The gap between filled and empty levels, distance to the site's neighbours and maximum atomic spin moment of 13 antimony-doped crystals were computed at the r2SCAN+D3(BJ) level with the unnamed plane-wave code. The table below gives the results.

```
crystal	crystal structure	defect	gap between filled and empty levels (eV)	mean distance to neighbours (Å)	max. spin moment of an atom (μB)
SiSe2	Ibam	Sb-doped, cell of 48 atoms	0.54	2.6148	0.195
KNaSe	half-Heusler	Sb-doped, cell of 24 atoms	0.00	3.2919	0.450
Ca2SiO4	I4/mmm	Sb-doped, cell of 35 atoms	0.34	2.0287	0.224
BeAg2SiS4	I-4	Sb-doped, cell of 40 atoms	0.26	2.4962	0.129
La3SO3	R-3	Sb-doped, cell of 28 atoms	0.12	3.1603	0.024
HfS3	P2_1/m	Sb-doped, cell of 32 atoms	0.29	2.8698	0.315
SiS2	Ibam	Sb-doped, cell of 36 atoms	0.72	2.4836	0.211
AlS	P6_3mc	Sb-doped, cell of 48 atoms	0.61	2.5719	0.197
Zn3CdS4	P3m1	Sb-doped, cell of 32 atoms	0.00	2.6756	0.205
Ga2TeS2	I4_1md	Sb-doped, cell of 40 atoms	1.14	2.6198	0.374
YSiTe3	P-31m	Sb-doped, cell of 30 atoms	0.29	2.5285	0.270
ZrSiO4	I4_1/amd	Sb-doped, cell of 48 atoms	0.49	2.2373	0.272
Sc2S3	Fddd	Sb-doped, cell of 40 atoms	0.26	2.8974	0.365
```

Sorting by the maximum atomic spin moment did not bring the distance to the site's neighbours into any clear order here. Averaged over the 3 crystals that contain oxygen, the maximum atomic spin moment was 0.173 μB, against 0.271 μB for the rest.